## Arsenic-doped crystals that contain phosphorus compared by gap between filled and empty levels and substitution energy

Values for gap between filled and empty levels and substitution energy of 9 arsenic-doped crystals that contain phosphorus come from PBEsol calculations run in GPAW.

| crystal | crystal structure | defect | gap between filled and empty levels (eV) | substitution energy (eV) |
|---|---|---|---|---|
| CaCd2P2 | P-3m1 | As-doped, cell of 30 atoms | 0.82 | 0.05 |
| ZnGeP2 | I-42d | As-doped, cell of 32 atoms | 1.05 | 0.22 |
| GeP | – | As-doped, sheet, cell of 36 atoms | 0.03 | 1.22 |
| Li3P | P6_3/mmc | As-doped, +2% biaxial strain in the (0001) plane, cell of 72 atoms | 0.70 | -0.04 |
| ZnSnP2 | I-42d | As-doped, cell of 32 atoms | 0.00 | 2.71 |
| AlP | Imm2 | As-doped, −1% biaxial strain in the (110) plane, cell of 32 atoms | 1.23 | 0.37 |
| In2SbP | P-4m2 | As-doped, cell of 32 atoms | 0.00 | -0.36 |
| CdGeP2 | I-42d | As-doped, cell of 32 atoms | 0.73 | 0.13 |
| Al2In2SbP3 | Pm | As-doped, cell of 32 atoms | 0.68 | 0.12 |

The highest substitution energy belongs to As-doped ZnSnP2 (2.71 eV) and the lowest to As-doped In2SbP (-0.36 eV). I see no consistent link between the gap between filled and empty levels and the substitution energy in these data.

All defects are in the neutral state, with energies referenced to the pure elements as the source and sink of atoms.